Here we compare 10 point defects in crystals that contain tin. For each, the table gives the defect formation energy, maximum shift of a host atom and outward shift of the neighbours. These were calculated with MACE-MPA-0+D3(BJ), using MACE.

```
crystal,crystal structure,defect,defect formation energy (eV),max. shift of a host atom (Å),mean outward shift of neighbours (Å)
SnPbO3,Cmcm,"Sn vacancy, cell of 29 atoms",7.38,1.44,0.27
BaSnO3,cubic perovskite,"Ba vacancy, cell of 39 atoms",8.51,0.13,0.13
TiSnS4,P-3m1,"Ti vacancy, cell of 23 atoms",5.32,0.90,0.06
HfSnS4,P3m1,"Hf vacancy, cell of 23 atoms",6.89,1.01,0.04
Hf2CoAuSn2,R3m,"Hf vacancy (4-fold site), cell of 23 atoms",2.65,0.15,0.04
SnSeS,P3m1,"S vacancy (site 2 of 2), cell of 23 atoms",1.76,0.69,0.01
Sn2Se3S,P3m1,"Sn-on-S antisite, cell of 24 atoms",0.96,0.25,-0.01
MgCu2SnTe4,I-4,"Mg-on-Sn antisite, cell of 32 atoms",-0.41,0.09,-0.05
Si4SnC5,P3m1,"C vacancy (site 4 of 5), cell of 29 atoms",3.28,0.21,-0.08
HfSnO4,Cmmm,"O vacancy (next to 2 Hf and 1 Sn), +3% biaxial strain in the (001) plane, cell of 23 atoms",5.21,0.75,-0.14
```

Crystals with a larger outward shift of the neighbours mostly have a higher defect formation energy as well. This is a tendency, not a strict rule. An exception appears with the S vacancy in SnSeS and the O vacancy in HfSnO4. Of the two, the S vacancy in SnSeS has the larger outward shift of the neighbours: 0.01 Å versus -0.14 Å. Its defect formation energy, however, is lower: 1.76 eV versus 5.21 eV. The highest defect formation energy in the table is that of the Ba vacancy in BaSnO3. The lowest is that of the Mg-on-Sn antisite in MgCu2SnTe4. Consider the 3 crystals that contain oxygen. Their defect formation energy averages 7.03 eV. For all other crystals, the average is 2.92 eV. Two conventions apply. The defects are neutral. Their energies refer to exchange of atoms with the pure elements.